Results for crystals that contain niobium: formation energy and density

The following table covers 12 crystals that contain niobium. It shows their calculated formation energy and density, obtained with PET-OMat-S in UPET. The mean atomic mass is not a calculated result. It follows directly from the formula of each crystal.

```
crystal      structure  formation energy (eV/atom)  density (g/cm³)  mean atomic mass (u)
NbMnAs2          P-3m1                     -0.4048            7.280                  74.4
Ta2Nb3WC3N3       P31m                     -0.6973           11.453                  75.2
NbWSi4            C2/m                     -0.3926            7.559                  64.8
Nb5P6         P6_3/mcm                     -0.6541            5.703                  59.1
Nb6CoRh           Pm-3                     -0.1583            8.817                  89.9
Hf3Nb3SnSb          R3                     -0.2182           10.815                 131.8
NbCrS4            Cmmm                     -0.6803            3.923                  45.5
HfTa2Nb2N5        Amm2                     -1.1465           11.903                  79.6
Nb5CN4            I4/m                     -0.8839            7.916                  53.3
NbCrN2            Pmm2                     -0.7477            7.460                  43.2
HfNb2CN2        I4/mmm                     -1.0186            9.727                  67.4
ZrNb2N3          P-3m1                     -1.2183            7.753                  53.2
```

For most crystals here, the mean atomic mass and the density change in the same direction. A higher mean atomic mass usually comes with a higher density. The tendency does not hold everywhere. Take NbMnAs2 and Nb5CN4. The mean atomic mass of NbMnAs2 is 74.4 u and that of Nb5CN4 is 53.3 u, so NbMnAs2 has the higher mean atomic mass. Even so, the density of NbMnAs2 is lower than that of Nb5CN4, 7.280 g/cm³ compared with 7.916 g/cm³. The heavier atoms of NbMnAs2 would, on their own, raise its density. Its volume per atom, however, is 16.97 Å³, while that of Nb5CN4 is 11.17 Å³. Density is mass divided by volume, so the larger volume makes NbMnAs2 the less dense of the two. The 3 crystals that contain hafnium have a mean density of 10.815 g/cm³. For the rest, the mean is 7.540 g/cm³.